The table lists 13 crystals of space group R3m that contain arsenic with their density, formation energy and volume per atom, calculated with PBE in VASP. Unlike the other columns, the mean atomic mass is fixed by the formula. With PBE, volumes are usually slightly overestimated, and the densities are correspondingly slightly too low.

| crystal | density (g/cm³) | mean atomic mass (u) | formation energy (eV/atom) | volume per atom (Å³) |
|---|---|---|---|---|
| AlIn3AsN3 | 5.85 | 61 | -0.059 | 17.31 |
| Y2Ni3AsCl | 6.12 | 66 | -0.575 | 17.98 |
| ZnGeAs2 | 5.03 | 72 | -0.105 | 23.75 |
| CdSiAs2 | 4.69 | 73 | 0.043 | 25.72 |
| Ga4Sb2AsP | 5.00 | 79 | -0.216 | 26.08 |
| AlIn4As2P3 | 4.58 | 73 | -0.282 | 26.44 |
| Mg2AsCl | 2.41 | 40 | -0.824 | 27.37 |
| GaIn6As7 | 5.28 | 92 | -0.243 | 28.81 |
| GaSbAsP | 4.19 | 74 | -0.014 | 29.45 |
| Ga3InSb3As | 5.29 | 96 | -0.163 | 29.96 |
| In5Sb2As3 | 5.35 | 104 | -0.171 | 32.35 |
| In5Sb3As2 | 5.36 | 109 | -0.149 | 33.72 |
| LaCuAsCl | 3.81 | 78 | -0.888 | 34.06 |

The largest volume per atom in the table is found for LaCuAsCl (34.06 Å³), the smallest for AlIn3AsN3 (17.31 Å³). The volume per atom and the mean atomic mass tend to increase together. Mg2AsCl and ZnGeAs2 run against this. Mg2AsCl has the larger volume per atom (27.37 Å³ against 23.75 Å³), but its mean atomic mass, 40 u, is lower than the 72 u of ZnGeAs2. In5Sb3As2 and LaCuAsCl have nearly the same volume per atom (33.72 Å³ and 34.06 Å³) but clearly different mean atomic masses (109 u and 78 u). Split by whether they contain antimony, the crystals give mean volumes per atom of 30.31 Å³ (5 crystals) and 25.18 Å³ (the rest).